Using VASP 6.6.1 with PBE+U, we computed the net spin moment per atom and band gap on the k-point mesh of 8 crystals of three elements. The table gives the values. Zero stands for any gap under 0.1 eV.

\begin{tabular}{lrr}
\hline
crystal & net moment per atom (μB) & gap on the k-point mesh (eV) \\
\hline
K3Mn2F7 (I4/mmm) & 0.00 & 3.9 \\
Na5VO5 (C2/c) & 0.00 & 2.5 \\
CsMnF4 (P4/n) & 0.67 & 2.1 \\
SrVF6 (Cmme) & 0.12 & 1.8 \\
CaMn2F10 (C2) & 0.46 & 1.1 \\
Cr4Bi2O9 (Pbam) & 0.80 & 0.3 \\
EuCo9Au4 (I4/mcm) & 0.61 & 0.0 \\
Mn4BO7 (P6\_3) & 1.42 & 0.0 \\
\hline
\end{tabular}

On the whole, the net spin moment per atom tended to be smaller where the band gap on the k-point mesh was larger. An exception to this was found in CsMnF4 compared with CaMn2F10: 2.1 eV against 1.1 eV for the band gap on the k-point mesh, which is larger for CsMnF4, but 0.67 μB against 0.46 μB for the net spin moment per atom, which is larger for CsMnF4. The 4 crystals that contain fluorine had a mean band gap on the k-point mesh of 2.2 eV, the others one of 0.7 eV.